Table: volume per atom and density for crystals that contain mercury

We calculate volume per atom and density for 7 crystals that contain mercury with PBE+D3, using CP2K, and list them below. The mean atomic mass is not a calculated result. It follows from the formula.

| crystal | structure | volume per atom (Å³) | mean atomic mass (u) | density (g/cm³) |
|---|---|---|---|---|
| MgHg2Te3 | I-4m2 | 35.101 | 135 | 6.37 |
| HgTe | P6_3mc | 35.758 | 164 | 7.62 |
| CdHgSeS | R3m | 27.401 | 106 | 6.42 |
| Ba2HgBi2 | Ibam | 40.818 | 179 | 7.27 |
| HgCdSe2 | P-4m2 | 29.227 | 118 | 6.69 |
| Ba2In2HgO6 | R-3m | 20.043 | 73 | 6.03 |
| HgCdTe2 | P-4m2 | 35.469 | 142 | 6.65 |

The order by volume per atom and the order by mean atomic mass match without exception. Of the crystals listed, 3 contain tellurium. Their mean volume per atom is 35.443 Å³, that of the others 29.372 Å³. The volume per atom is largest for Ba2HgBi2, at 40.818 Å³, and smallest for Ba2In2HgO6, at 20.043 Å³.